Below are 8 point defects in crystals that contain gallium with their outward shift of the neighbours and maximum shift of a host atom, calculated with PBEsol using GPAW 26.7.0.

| crystal | crystal structure | defect | mean outward shift of neighbours (Å) | max. shift of a host atom (Å) |
|---|---|---|---|---|
| Al2GaIn3Sb6 | P3m1 | In vacancy (site 1 of 3), cell of 35 atoms | -0.52 | 0.5 |
| Ga3BAs4 | P3m1 | As vacancy (site 3 of 4), cell of 31 atoms | 0.34 | 0.4 |
| Al3Ga4As7 | R3m | Ga vacancy (site 4 of 4), cell of 41 atoms | -0.26 | 0.3 |
| Ga5InAs6 | P31m | In-on-Ga antisite (site 2 of 2), cell of 36 atoms | 0.12 | 0.1 |
| Al3Ga5As8 | Cm | As-on-Ga antisite (site 1 of 5), cell of 32 atoms | 0.10 | 0.1 |
| Ga6SbAs5 | Cm | Sb-on-As antisite (site 3 of 5), cell of 24 atoms | 0.10 | 0.1 |
| Li3Ga2 | R-3m | Li-on-Ga antisite, cell of 35 atoms | 0.02 | 0.1 |
| AlGaSbAs | P3m1 | Ga-on-Al antisite, cell of 36 atoms | 0.00 | 0.0 |

In this set, the maximum shift of a host atom and the outward shift of the neighbours seem to vary independently of each other. In the table, 4 crystals contain aluminium. Their mean outward shift of the neighbours is -0.17 Å, compared with 0.15 Å for the rest.